## Outward shift of the neighbours and maximum shift of a host atom for a set of point defects in crystals that contain nitrogen

The table lists outward shift of the neighbours and maximum shift of a host atom for 12 point defects in crystals that contain nitrogen. All values were calculated with PBE in VASP 6.6.1.

| crystal | crystal structure | defect | mean outward shift of neighbours (Å) | max. shift of a host atom (Å) |
|---|---|---|---|---|
| Ga2InN3 | P3m1 | Ga vacancy (site 4 of 4), cell of 35 atoms | 0.33 | 0.36 |
| B2PN | P-4m2 | P-on-N antisite, cell of 32 atoms | 0.26 | 0.26 |
| Si2GeSn3N8 | Pm | Sn-on-Si antisite (site 1 of 2), cell of 28 atoms | 0.22 | 0.35 |
| Al2GaN3 | R3 | Al vacancy (site 1 of 2), cell of 47 atoms | 0.20 | 0.25 |
| V3Bi3N8 | Pm | Bi vacancy (site 3 of 3), cell of 27 atoms | 0.16 | 0.30 |
| YAl2InN4 | P-42m | Y vacancy, cell of 31 atoms | 0.09 | 0.15 |
| HfTaN2 | P-6m2 | Hf vacancy, cell of 35 atoms | 0.06 | 0.08 |
| Na3BN2 | P2_1/c | Na vacancy (11-fold site), cell of 23 atoms | 0.05 | 0.48 |
| ZrNbCN | P4/mmm | N-on-C antisite, cell of 32 atoms | 0.03 | 0.11 |
| Nb3CN2 | P-6m2 | N vacancy, cell of 23 atoms | 0.03 | 0.03 |
| TaWN2 | Imm2 | N vacancy, cell of 31 atoms | -0.02 | 0.10 |
| Hf3NbN4 | Pm-3m | Hf-on-Nb antisite, cell of 32 atoms | -0.04 | 0.04 |

The outward shift of the neighbours ranges from -0.04 Å for the Hf-on-Nb antisite in Hf3NbN4 to 0.33 Å for the Ga vacancy in Ga2InN3. A tendency is seen: as the outward shift of the neighbours rises, the maximum shift of a host atom mostly rises with it. Against this trend, the maximum shift of a host atom of the P-on-N antisite in B2PN (0.26 Å) is smaller than that of the Na vacancy in Na3BN2 (0.48 Å), even though the outward shift of the neighbours of the P-on-N antisite in B2PN (0.26 Å) is larger than that of the Na vacancy in Na3BN2 (0.05 Å). A mean outward shift of the neighbours of 0.01 Å is found for the 3 crystals that contain niobium, against 0.15 Å for the rest.